Minimum direct gaps for a set of crystals of space group Cm

Listed: minimum direct gaps of 12 crystals of space group Cm, computed with PBE in GPAW. Relaxation of the structures was done earlier, with PBEsol, a different method. The mean atomic mass column is fixed by composition and is not a result of the calculations.

```
crystal,minimum direct gap (eV),mean atomic mass (u)
KPH2SO3,4.82,19
ScAl3O6,4.44,22
YAlO3,3.79,33
Al2GaN3,3.39,28
ScAlGaN3,3.03,31
AlInO3,2.20,38
CdH2O2,1.75,29
MgZnSn2O6,1.74,42
Al3GaIn2P6,1.56,47
AlGa4InP6,1.36,51
Bi3SbTe3S3,0.70,123
Zn4Hg4Se3S5,0.39,91
```

KPH2SO3 has the largest minimum direct gap in the table, at 4.82 eV. Zn4Hg4Se3S5 has the smallest, at 0.39 eV. A larger minimum direct gap mostly goes with a lower mean atomic mass here. Against this trend, the mean atomic mass of YAlO3 (33 u) is higher than that of CdH2O2 (29 u), even though the minimum direct gap of YAlO3 (3.79 eV) is larger than that of CdH2O2 (1.75 eV).